The following table gives calculated values of density of states near the Fermi level and volume per atom for 13 crystals that contain indium. The calculations were carried out in the unnamed code at the PBEsol level.

| crystal | DOS within 0.2 eV of the Fermi level (states/eV per atom) | volume per atom (Å³) |
|---|---|---|
| NaIn2 (P6_3/mmc) | 0.32 | 25.8 |
| InRu2W (Heusler) | 1.19 | 15.3 |
| InAg3 (Cu3Au type) | 0.29 | 17.7 |
| InAu (Cm) | 0.37 | 20.7 |
| LaInCu2 (Heusler) | 0.39 | 19.4 |
| InAuSn (R-3m) | 0.36 | 24.0 |
| InAg2Au (P4/mmm) | 0.29 | 17.8 |
| In2Ni (P4/mmm) | 0.51 | 19.1 |
| Al2InAsN4 (P-42m) | 0.14 | 12.7 |
| GaInSbAs (P3m1) | 0.12 | 28.3 |
| In2CuAu (P-3m1) | 0.43 | 20.0 |
| InBi (P4/nmm) | 0.27 | 29.2 |
| In4Cu (I4/mmm) | 0.44 | 22.0 |

The values of density of states near the Fermi level give no useful indication of the volume per atom within this set of crystals. The calculated volume per atom reaches its largest value for InBi, namely 29.2 Å³, and its smallest for Al2InAsN4, namely 12.7 Å³.